Calculated minimum direct gaps of crystals that contain scandium

For 9 crystals that contain scandium, the table gives the minimum direct gaps, as calculated with mBJ in VASP. Structures: relaxed with PBEsol before these calculations. The column of mean atomic mass is derived from the formula alone.

```
crystal	structure	minimum direct gap (eV)	mean atomic mass (u)
ScAl2GaO6	R3	6.58	26
ScAlO3	R3	5.80	24
YScO3	P3m1	5.22	36
ScAlN2	R3m	3.99	25
RbScS2	R-3m	3.29	49
CuScO2	P6_3/mmc	2.47	35
Sc3AlN4	R-3m	2.38	27
YSc2In2N5	Imm2	1.94	48
ScPb2BiO6	P4/mmm	0.53	76
```

Range of the minimum direct gap: from 0.53 eV for ScPb2BiO6 to 6.58 eV for ScAl2GaO6. In most cases, the crystal with the higher mean atomic mass has the smaller minimum direct gap. An exception: the mean atomic mass of YScO3 is higher than that of Sc3AlN4 (36 u against 27 u), but its minimum direct gap is larger (5.22 eV against 2.38 eV). Mean minimum direct gap: 4.69 eV for the 4 crystals that contain aluminium, 2.69 eV for the rest.